Table of Grüneisen parameter, transverse speed of sound and formation energy: crystals that contain cadmium

For this sheet I ran PBEsol calculations in VASP on 18 crystals that contain cadmium. The table gives the resulting Grüneisen parameter, transverse speed of sound and formation energy. The column of mean atomic mass needs no calculation, since the formula determines it.

| crystal | structure | Grüneisen parameter at 300 K | transverse speed of sound (km/s) | mean atomic mass (u) | formation energy (eV/atom) |
|---|---|---|---|---|---|
| HgCdTe2 | P-4m2 | 0.589 | 1.407 | 142.1 | -0.2584 |
| In2CdTe4 | I-4 | 0.635 | 1.563 | 121.8 | -0.3185 |
| MgCd3Te4 | Cm | 0.349 | 1.552 | 109.0 | -0.4842 |
| Ca3Tl2Cd | P-3m1 | 1.496 | 1.827 | 106.9 | -0.4616 |
| CdHg3S4 | P-43m | 0.350 | 1.525 | 105.3 | -0.2834 |
| MgCdTe2 | R3m | 0.472 | 1.631 | 98.0 | -0.5982 |
| MgCd2Te2Se | P3m1 | 0.448 | 1.658 | 97.2 | -0.6019 |
| Al2CdTe4 | I-4 | 0.611 | 1.836 | 96.7 | -0.4033 |
| ZnCd2Te2S | I-4m2 | 0.661 | 1.797 | 96.2 | -0.4417 |
| KCdSb | P4/nmm | 1.381 | 1.645 | 91.1 | -0.3903 |
| Cd4Se3S | P-43m | 0.442 | 1.691 | 89.8 | -0.5706 |
| Cd4Se3S | Cm | 0.321 | 1.669 | 89.8 | -0.5695 |
| CdSiAs2 | I-42d | 0.598 | 2.522 | 72.6 | -0.0949 |
| Ti2Cd | I4/mmm | 1.381 | 2.384 | 69.4 | -0.0972 |
| Sc2ZnCd | Heusler | 1.410 | 2.658 | 66.9 | -0.3315 |
| KCdP | P4/nmm | 1.323 | 2.203 | 60.8 | -0.3542 |
| CaCd3O4 | Pm-3m | 1.891 | 2.897 | 55.2 | -1.5915 |
| CdCO3 | R-3c | 1.009 | 2.652 | 34.5 | -1.4196 |

Crystals with a higher mean atomic mass mostly have a lower transverse speed of sound. I note an exception in Ca3Tl2Cd and KCdSb: Ca3Tl2Cd has the higher mean atomic mass (106.9 u, against 91.1 u for KCdSb), while its transverse speed of sound of 1.827 km/s is higher than the 1.645 km/s of KCdSb. I average the transverse speed of sound separately: 1.635 km/s for the 7 crystals that contain tellurium, and 2.152 km/s for the rest. Among these crystals, the transverse speed of sound of CaCd3O4 is highest, at 2.897 km/s, while that of HgCdTe2 is lowest, at 1.407 km/s.